The table lists the density of states near the Fermi level and work function of 7 films that contain silicon. All values were calculated with BLYP in VASP. The structures come from an earlier relaxation with PBE.

| crystal | crystal structure | film | DOS within 0.2 eV of the Fermi level (states/eV per atom) | work function (eV) |
|---|---|---|---|---|
| V2CoRuSi2(100) | Pmn2_1 | 7.4 Å | 0.85 | 4.34 |
| W3SiGe5(010) | Fmm2 | 21.2 Å | 0.50 | 4.02 |
| ZrPtSi2(100) | Pmn2_1 | 6.1 Å | 0.51 | 3.94 |
| Ti2SiGe(110) | P2/m | 9.1 Å | 0.77 | 4.16 |
| TiSi2(001) | Fddd | 10.7 Å | 0.64 | 3.36 |
| WMoSi2Ge2(010) | Cmmm | 16.2 Å | 0.34 | 4.00 |
| TiWSi2(010) | P-6m2 | 7.4 Å | 0.84 | 3.63 |

No clear trend connects the density of states near the Fermi level with the work function in this set. V2CoRuSi2(100) has the highest density of states near the Fermi level, 0.85 states/eV per atom. WMoSi2Ge2(010) has the lowest density of states near the Fermi level, 0.34 states/eV per atom.